Calculated values only: density of states near the Fermi level and Fermi velocity of 14 crystals that contain aluminium, obtained with FLEUR at the PBE level. Relaxation of the structures was done separately, with PBEsol, before the runs listed here. Unlike the other columns, the mean atomic mass needs no calculation, only the formula.

| crystal | structure | DOS within 0.2 eV of the Fermi level (states/eV per atom) | mean atomic mass (u) | mean Fermi velocity (×10⁵ m/s) |
|---|---|---|---|---|
| AlCuAg2 | I-4m2 | 0.31 | 76.57 | 10.06 |
| Al3Pt | R-3m | 0.32 | 69.01 | 6.23 |
| Al3Cu | P-3m1 | 0.34 | 36.12 | 9.98 |
| ZnAl2 | CdI2 type | 0.35 | 39.78 | 12.82 |
| Al2CuPt | P-3m1 | 0.40 | 78.15 | 8.67 |
| AlCo2W | P4/mmm | 0.45 | 82.17 | 3.93 |
| GaAlAs2 | P4/mmm | 0.50 | 61.64 | 6.94 |
| TaAl | C2/m | 0.55 | 103.97 | 4.07 |
| TiAlN2 | P-4m2 | 0.56 | 25.72 | 3.10 |
| AlRu | CsCl type | 0.77 | 64.03 | 5.67 |
| Ti2AlGa | Pmmm | 0.81 | 48.11 | 3.29 |
| AlCu2W | Heusler | 1.11 | 84.48 | 2.61 |
| AlCo2Ni | Pmmm | 1.21 | 50.89 | 2.06 |
| AlNi3 | P-6m2 | 1.25 | 50.77 | 2.26 |

Crystals with a higher density of states near the Fermi level mostly have a lower Fermi velocity, though not in every case. Compare ZnAl2 with Al3Pt. The density of states near the Fermi level of ZnAl2 is 0.35 states/eV per atom, that of Al3Pt 0.32 states/eV per atom, and yet the Fermi velocity of ZnAl2 (12.82 ×10⁵ m/s) is higher than that of Al3Pt (6.23 ×10⁵ m/s). Between AlCo2Ni (2.06 ×10⁵ m/s) and ZnAl2 (12.82 ×10⁵ m/s) lies the whole spread of Fermi velocity in this table.